Computed density of states near the Fermi level, defect formation energy and outward shift of the neighbours of selected point defects in crystals that contain tin

Using VASP 6.6.1 with r2SCAN, the density of states near the Fermi level, defect formation energy and outward shift of the neighbours of 14 point defects in crystals that contain tin were calculated, and they are listed in the following table.

| crystal | crystal structure | defect | DOS within 0.4 eV of the Fermi level (states/eV per atom) | defect formation energy (eV) | mean outward shift of neighbours (Å) |
|---|---|---|---|---|---|
| Si4SnC | Imm2 | Si-on-C antisite, cell of 30 atoms | 0.1 | -1.6 | 0.325 |
| Si3Sn | C2/m | Sn-on-Si antisite (site 2 of 3), cell of 32 atoms | 0.1 | -0.5 | 0.155 |
| SiGe4Sn | P3m1 | Ge-on-Si antisite, cell of 24 atoms | 0.1 | -0.1 | 0.035 |
| Si2Ge3Sn | P3m1 | Si-on-Ge antisite (next to 4 Si), cell of 24 atoms | 0.1 | 0.1 | -0.033 |
| Li2AgSn | Heusler | Ag-on-Sn antisite, cell of 32 atoms | 0.3 | 0.4 | -0.043 |
| Si5Ge4Sn3C4 | P3m1 | C vacancy (site 1 of 4), cell of 47 atoms | 0.2 | 0.5 | -0.127 |
| Hf2SnC | P6_3/mmc | Hf-on-Sn antisite, cell of 32 atoms | 0.4 | 1.6 | 0.012 |
| Si4GeSn2C5 | Pm | C-on-Sn antisite (4-fold site), cell of 24 atoms | 0.1 | 1.8 | -0.062 |
| Mn2AlGaSn2 | P4mm | Sn vacancy (next to 4 Al, 1 Ga and 4 Mn), cell of 23 atoms | 0.5 | 1.8 | -0.043 |
| Zr6AlSn | Pm-3 | Zr vacancy, cell of 31 atoms | 1.1 | 1.9 | -0.006 |
| Si5Sn | P3m1 | Sn vacancy (site 1 of 2), cell of 35 atoms | 0.2 | 1.9 | -0.651 |
| MgCu4Sn | F-43m | Sn vacancy, cell of 23 atoms | 0.3 | 2.1 | -0.050 |
| YAuSn | P6_3mc | Y-on-Au antisite, cell of 36 atoms | 0.3 | 2.6 | -0.043 |
| Si4GeSnC4 | P3m1 | C vacancy (site 3 of 4), cell of 29 atoms | 0.1 | 2.8 | -0.195 |

As a tendency, the defect formation energy decreases as the outward shift of the neighbours increases, so crystals with a larger outward shift of the neighbours mostly show a lower defect formation energy. Compared with the C vacancy in Si5Ge4Sn3C4, the Zr vacancy in Zr6AlSn has a larger outward shift of the neighbours (-0.006 Å against -0.127 Å) but a higher defect formation energy (1.9 eV against 0.5 eV), which runs against the trend. The defect formation energy ranges from -1.6 eV for the Si-on-C antisite in Si4SnC to 2.8 eV for the C vacancy in Si4GeSnC4. Each defect is neutral, and its energy is calculated for atoms exchanged with the pure elements.